Calculated distance to the site's neighbours and change in volume per atom for point defects in crystals that contain tantalum

All 7 point defects in crystals that contain tantalum in the table were calculated in the unnamed code with r2SCAN+rVV10, and the distance to the site's neighbours and change in volume per atom given are the resulting values.

```
crystal	crystal structure	defect	mean distance to neighbours (Å)	change in volume (%)
TaWO4	Cmmm	6.25% Br	2.488	5.55
Ti7TaC4	R3m	Zr-doped, cell of 48 atoms	2.243	0.96
Ta3N5	Cmcm	V-doped, cell of 48 atoms	2.053	-0.76
Ta2O5	Pmmn	6.25% Al	1.907	-0.98
TaMoS4	P-6m2	14.3% Sb	2.562	1.30
TaWSe2S2	P3m1	Sb-doped, cell of 24 atoms	2.761	1.58
Ta2NiO6	P4_2/mnm	Al-doped, cell of 36 atoms	1.950	-1.21
```

- Broadly speaking, crystals whose distance to the site's neighbours is larger mostly have a larger change in volume per atom too.
- One exception is TaMoS4 with 14.3% Sb against TaWO4 with 6.25% Br: TaMoS4 with 14.3% Sb has the larger distance to the site's neighbours (2.562 Å against 2.488 Å), yet its change in volume per atom is smaller, at 1.30 % compared with 5.55 %.
- In this set, Al-doped Ta2NiO6 has the smallest change in volume per atom, at −1.21 %, and TaWO4 with 6.25% Br the largest change in volume per atom, at 5.55 %.